We calculated the elastic constant C12, elastic constant C33, Young's modulus and elastic constant C13 of 9 crystals of space group P3m1 with PBE, using GPAW. The table collects the results.

| crystal | C12 (GPa) | C33 (GPa) | Young's modulus (GPa) | C13 (GPa) |
|---|---|---|---|---|
| SiC2 | 129.04 | 664.15 | 461.22 | 70 |
| SiC | 100.75 | 532.12 | 429.18 | 54 |
| TiWC | 160.53 | 463.82 | 317.70 | 126 |
| YScGaN3 | 125.63 | 365.13 | 228.42 | 92 |
| GaB2SbAs2 | 46.81 | 214.11 | 154.54 | 36 |
| ZnHgS2 | 43.22 | 115.01 | 57.41 | 40 |
| In2SbP | 32.11 | 93.03 | 57.54 | 23 |
| Cd4TeSe2S | 34.29 | 71.21 | 39.21 | 28 |
| Hg3TeSeS | 31.20 | 70.72 | 35.70 | 28 |

The elastic constant C12 ranges from 31.20 GPa for Hg3TeSeS up to 160.53 GPa for TiWC. Crystals with a higher elastic constant C12 mostly have a higher elastic constant C13 too.

YScGaN3 and SiC2 are one counterexample. The elastic constant C12 of SiC2 (129.04 GPa) is higher than that of YScGaN3 (125.63 GPa), but the elastic constant C13 of SiC2 (70 GPa) is lower than that of YScGaN3 (92 GPa). Mean elastic constant C12: 130.11 GPa for the 3 crystals that contain carbon, 52.21 GPa for all others. Whether all of these crystals can be made is not something these calculations show. Some are known only on paper.